### Ionisation energy, electron affinity and band gap of films with (11-20) faces

The values of ionisation energy, electron affinity and band gap shown here for 14 films with (11-20) faces were obtained from calculations with PBEsol, run in Quantum ESPRESSO 7.5.

```
crystal,crystal structure,film,ionisation energy (eV),electron affinity (eV),band gap (eV)
Ga2In2SbAs3(11-20),R3m,6.4 Å,4.9,4.649,0.2
InBP2(11-20),R3m,9.1 Å,4.8,4.537,0.2
Sc2CO(11-20),P-6m2,3.8 Å,2.9,2.598,0.3
Y2ScInN4(11-20),R-3m,8.4 Å,3.4,2.847,0.6
Sn5Te4Se(11-20),R-3m,4.4 Å,4.6,3.773,0.8
GaInSbP(11-20),R3m,8.5 Å,4.9,3.957,0.9
AlIn4As5(11-20),R3m,8.5 Å,5.0,4.019,1.0
HgCdSe2(11-20),P3m1,8.7 Å,5.6,4.537,1.1
Al3In2AsP4(11-20),R3m,8.0 Å,5.5,4.221,1.3
ScInO3(11-20),P3m1,10.1 Å,4.5,2.631,1.8
Cd3TeSe2(11-20),P3m1,4.4 Å,5.6,3.700,1.9
Li2TaSbO6(11-20),R-3,10.3 Å,7.2,4.822,2.3
Si2GeSn(11-20),P3m1,"4.0 Å, H-capped",5.4,2.965,2.5
CsBrF6(11-20),R-3,8.0 Å,8.4,4.447,3.9
```

Among these crystals, CsBrF6(11-20) has the highest ionisation energy, 8.4 eV, and Sc2CO(11-20) has the lowest, 2.9 eV. There is a general tendency for a larger band gap to go with a higher ionisation energy. The tendency does not hold for ScInO3(11-20) and Ga2In2SbAs3(11-20). Although the band gap of ScInO3(11-20) is larger (1.8 eV compared with 0.2 eV), its ionisation energy of 4.5 eV is lower than the 4.9 eV of Ga2In2SbAs3(11-20). The 3 crystals that contain scandium have a mean ionisation energy of 3.6 eV, compared with 5.6 eV for the others.